### Computed band gaps of crystals that contain oxygen

The band gaps given here for 7 crystals that contain oxygen were obtained by calculation, using WC as implemented in GPAW 26.7.0. The geometries were not relaxed with the method used for the values here, but with PBEsol. The mean atomic mass needs no calculation. It is given by the formula of each crystal.

```
crystal,band gap (eV),mean atomic mass (u)
NaLiV2O6 (C2/c),3.07,22.8
TiO2 (P4_2/mnm),1.86,26.6
SrZrO3 (Imma),3.58,45.4
SrCuSnO4 (I4mm),0.00,47.7
MgCd3Sn4O8 (P3m1),0.39,60.3
Ba2TiPbO6 (P4/mmm),0.18,62.6
ScRuBi2O6 (R3),0.00,66.0
```

Crystals with a higher mean atomic mass mostly have a smaller band gap, though not in every case. Compare Ba2TiPbO6 with SrCuSnO4. Although Ba2TiPbO6 has the higher mean atomic mass (62.6 u, against 47.7 u for SrCuSnO4), its band gap of 0.18 eV is larger than the 0.00 eV of SrCuSnO4.

The band gaps from WC usually come out smaller than measured band gaps.